Mean nearest-neighbour distance, formation energy and density for a set of crystals that contain titanium

For 10 crystals that contain titanium, the following table gives the mean nearest-neighbour distance, formation energy and density as calculated with LDA in VASP 6.6.1. The formula fixes the mean atomic mass, so this column does not depend on the calculations.

```
crystal	mean nearest-neighbour distance (Å)	formation energy (eV/atom)	density (g/cm³)	mean atomic mass (u)
Ba2TiNbS6 (P-3m1)	2.602	-1.76	4.7	60.78
TiVGe2 (P-6m2)	2.591	-0.37	7.0	61.02
Sr2TiMnS6 (Fm-3m)	2.455	-1.39	4.0	47.04
Ti3VC4 (I4/mmm)	2.103	-0.82	5.4	30.32
HfTiPb2O6 (P4/m)	2.100	-2.78	9.7	73.68
HfTi2C2N (I4mm)	2.100	-1.34	8.3	52.04
Ti2NbN3 (C2/m)	2.098	-1.94	6.7	38.44
SrCaZrTiO6 (I-4)	2.060	-3.63	5.0	36.28
SrCaTi2O6 (I-42m)	2.040	-3.59	4.8	31.94
Mg2TiMnO6 (P4/mmm)	1.970	-2.47	4.0	24.74
```

On the whole, the formation energy rises with the mean nearest-neighbour distance, with some exceptions. Ba2TiNbS6 and Ti3VC4 go against this tendency: Ba2TiNbS6 has the larger mean nearest-neighbour distance (2.602 Å against 2.103 Å), yet its formation energy is lower (−1.76 eV/atom against −0.82 eV/atom). Ba2TiNbS6 has the largest mean nearest-neighbour distance in the table, 2.602 Å, and Mg2TiMnO6 has the smallest, 1.970 Å. With 2.103 Å and 2.100 Å, the mean nearest-neighbour distance of Ti3VC4 and HfTiPb2O6 is almost equal, while the formation energy is −0.82 eV/atom for Ti3VC4 and −2.78 eV/atom for HfTiPb2O6.